Calculated net spin moment per atom, formation energy and volume per atom of crystals that contain iron

The table below contains 12 crystals that contain iron, together with their net spin moment per atom, formation energy and volume per atom as calculated in VASP with PBE.

```
crystal,structure,net moment per atom (μB),formation energy (eV/atom),volume per atom (Å³)
Lu2InFe2,P4/mbm,0.6,-0.176,19.69
FeCo6Ni7,P4/mmm,1.3,0.116,11.15
SrFe4Pb2,I4/mcm,1.4,0.211,20.08
YFeNi3B,P6/mmm,0.0,-0.394,12.62
SrFeReAsO6,R3,0.2,-1.580,13.33
La4Fe3Sn8,Pmm2,0.1,-0.441,25.63
Fe2CoPt,P2/m,1.9,-0.042,12.81
Ga3FeCu5Sn,Cmcm,0.3,0.042,14.99
YCrFe11,Imm2,1.5,-0.020,12.76
LuFeGe,Pnma,0.0,-0.516,17.15
Y3FeB7,Cmcm,0.0,-0.605,11.32
Mn4FeGe3,P-31m,1.6,-0.095,13.56
```

The net spin moment per atom broadly follows the formation energy: where the formation energy is higher, the net spin moment per atom is mostly larger too. The tendency does not hold for every pair. For FeCo6Ni7, the formation energy is higher than for Fe2CoPt (0.116 eV/atom and -0.042 eV/atom), but the net spin moment per atom is smaller (1.3 μB and 1.9 μB). With PBE, volumes are typically a little larger than measured, and densities correspondingly a little too low.